The table lists 12 crystals of three elements with their minimum direct gaps, calculated with LDA in VASP. Relaxation of the structures had been done with r2SCAN in advance. The column of mean atomic mass was obtained from the formula alone.

```json
[
  {"crystal": "GaIn4N5", "structure": "R-3m", "mean atomic mass (u)": 59.90, "minimum direct gap (eV)": 0.335},
  {"crystal": "Sr3SiS", "structure": "P3m1", "mean atomic mass (u)": 64.60, "minimum direct gap (eV)": 0.612},
  {"crystal": "MgZn4O5", "structure": "I-4m2", "mean atomic mass (u)": 36.58, "minimum direct gap (eV)": 1.038},
  {"crystal": "VAg3O4", "structure": "C2/c", "mean atomic mass (u)": 54.82, "minimum direct gap (eV)": 1.067},
  {"crystal": "HfNiGe", "structure": "half-Heusler", "mean atomic mass (u)": 103.27, "minimum direct gap (eV)": 1.157},
  {"crystal": "Al2Ga3P5", "structure": "Imm2", "mean atomic mass (u)": 41.80, "minimum direct gap (eV)": 1.488},
  {"crystal": "Si7SnC8", "structure": "Pm", "mean atomic mass (u)": 25.71, "minimum direct gap (eV)": 1.553},
  {"crystal": "HfSi4C5", "structure": "I-4", "mean atomic mass (u)": 35.09, "minimum direct gap (eV)": 1.933},
  {"crystal": "Mg4Se3S", "structure": "P-6m2", "mean atomic mass (u)": 45.77, "minimum direct gap (eV)": 2.019},
  {"crystal": "Al4GeO8", "structure": "C2/m", "mean atomic mass (u)": 23.73, "minimum direct gap (eV)": 4.032},
  {"crystal": "CaGeO3", "structure": "R-3", "mean atomic mass (u)": 32.14, "minimum direct gap (eV)": 4.348},
  {"crystal": "NaScF4", "structure": "P-6", "mean atomic mass (u)": 23.99, "minimum direct gap (eV)": 5.965}
]
```

The minimum direct gap ranges from 0.335 eV for GaIn4N5 to 5.965 eV for NaScF4. The minimum direct gap and the mean atomic mass tend to move in opposite directions. An exception is HfNiGe: its minimum direct gap is larger than that of GaIn4N5 (1.157 eV against 0.335 eV), yet its mean atomic mass is higher (103.27 u against 59.90 u).